This table holds calculated values of the band gap, lattice parameter c and Poisson's ratio for 9 crystals of space group Cm, obtained with PBEsol in the unnamed code.

| crystal | band gap (eV) | c (Å) | Poisson's ratio |
|---|---|---|---|
| In2BAsP2 | 0.000 | 5.640 | 0.277 |
| AlGaInSb3 | 0.273 | 6.257 | 0.271 |
| GaIn2AsP2 | 0.377 | 5.814 | 0.278 |
| SiGe2Sn3N8 | 0.671 | 6.043 | 0.249 |
| AlIn2AsP2 | 0.875 | 5.803 | 0.287 |
| Si2GeSn3N8 | 1.129 | 5.993 | 0.264 |
| Li3AlGa2O6 | 1.169 | 5.467 | 0.298 |
| Li3Al2GaO6 | 1.518 | 5.437 | 0.288 |
| ThZrTiO6 | 3.280 | 7.110 | 0.324 |

The Poisson's ratio is highest for ThZrTiO6, at 0.324, and lowest for SiGe2Sn3N8, at 0.249. The table shows a general tendency for the Poisson's ratio to increase along with the band gap, although not in every case. An exception is SiGe2Sn3N8: its band gap of 0.671 eV is larger than that of In2BAsP2 (0.000 eV), while its Poisson's ratio of 0.249 is lower than that of In2BAsP2 (0.277). Splitting the table, we find a mean Poisson's ratio of 0.303 for the 3 crystals that contain oxygen and of 0.271 for the rest.